We calculated the density and mean nearest-neighbour distance of 17 crystals that contain lead with r2SCAN in the unnamed plane-wave code. The table collects the results. The mean atomic mass is not computed but derived from the chemical formula.

| crystal | structure | density (g/cm³) | mean nearest-neighbour distance (Å) | mean atomic mass (u) |
|---|---|---|---|---|
| ZnPbTe2 | P-4m2 | 5.91 | 2.797 | 132 |
| ScPb2BiO6 | Amm2 | 8.70 | 2.123 | 76 |
| HfPbBi2O6 | Pmm2 | 8.62 | 2.133 | 90 |
| Pb2SeS3 | Fmm2 | 6.60 | 2.464 | 98 |
| ZnSn2Pb3Te6 | C2/m | 7.24 | 3.033 | 141 |
| SrPbO3 | cubic perovskite | 7.52 | 2.291 | 69 |
| YPb3 | Cu3Au type | 10.28 | 3.437 | 178 |
| Sn5PbTe6 | C2/m | 6.61 | 3.176 | 131 |
| Ba2ZrPbO6 | P4/mmm | 7.27 | 2.282 | 67 |
| Cd3PbSe4 | Pm-3m | 7.26 | 2.908 | 108 |
| NbSnPb2O6 | P4/mmm | 8.82 | 2.193 | 72 |
| SiGe4SnPb2 | I-4 | 6.31 | 2.531 | 106 |
| MgNb2Pb3O9 | P-3m1 | 8.24 | 2.129 | 65 |
| Be2Pb2As3P | R3m | 6.20 | 2.401 | 86 |
| Si2Ge4SnPb | Pm | 5.47 | 2.472 | 84 |
| TaRuPb2O6 | P4/mmm | 10.18 | 2.125 | 79 |
| HfTiPb2O6 | Amm2 | 9.04 | 2.034 | 74 |

The mean nearest-neighbour distance ranges from 2.034 Å for HfTiPb2O6 to 3.437 Å for YPb3. In general, the mean atomic mass is higher for crystals whose mean nearest-neighbour distance is larger. SrPbO3 runs against this tendency: its mean nearest-neighbour distance is larger than that of TaRuPb2O6 (2.291 Å vs. 2.125 Å), but its mean atomic mass is lower (69 u vs. 79 u).